**Results for films that contain nitrogen: minimum direct gap and ionisation energy**

For 13 films that contain nitrogen, the minimum direct gap and ionisation energy were calculated with TPSS, using VASP, and the results are collected in the table. Lattice and atomic positions were taken from an earlier relaxation carried out with PBE.

```
crystal           crystal structure                     film  minimum direct gap (eV)  ionisation energy (eV)
Ta2Nb3N5(100)                    C2                    5.2 Å                      0.2                     3.2
SrSnN2(100)                  P4/nmm                    8.0 Å                      0.3                     3.6
NbN(110)                     I4_1md                    5.1 Å                      0.3                     2.9
ScAlN2(001)                       –   9 Å, Al at the surface                      0.6                     5.4
ScInN2(001)                       –   9 Å, In at the surface                      0.6                     3.9
AlGaIn2N4(11-20)               P3m1                    8.4 Å                      0.8                     5.3
HgGeAsN(11-20)                 P3m1                    7.7 Å                      1.1                     5.2
Ga4AsP2N(100)                     –    8 Å, N at the surface                      1.5                     5.4
HfGeN2O(010)                     Cc                    6.2 Å                      2.1                     5.0
Al2Ga3SbN6(100)                   –  10 Å, Sb at the surface                      2.4                     5.1
GaAlN2(100)                       –  10 Å, Al at the surface                      2.4                     5.8
MgSiN2(110)                   I-42d                    8.2 Å                      2.7                     5.3
AlN(10-10)                 wurtzite                   13.5 Å                      2.9                     5.6
```

- The highest ionisation energy in this set belongs to GaAlN2(100) (5.8 eV) and the lowest to NbN(110) (2.9 eV).
- The minimum direct gap and the ionisation energy move mostly in the same direction: a larger minimum direct gap usually goes with a higher ionisation energy.
- HfGeN2O(010) and ScAlN2(001) go against this tendency: HfGeN2O(010) has the larger minimum direct gap (2.1 eV against 0.6 eV), yet its ionisation energy is lower, 5.0 eV against 5.4 eV.
- A further exception is Al2Ga3SbN6(100): its minimum direct gap of 2.4 eV is larger than that of AlGaIn2N4(11-20) (0.8 eV), yet its ionisation energy of 5.1 eV is lower than that of AlGaIn2N4(11-20), which is 5.3 eV.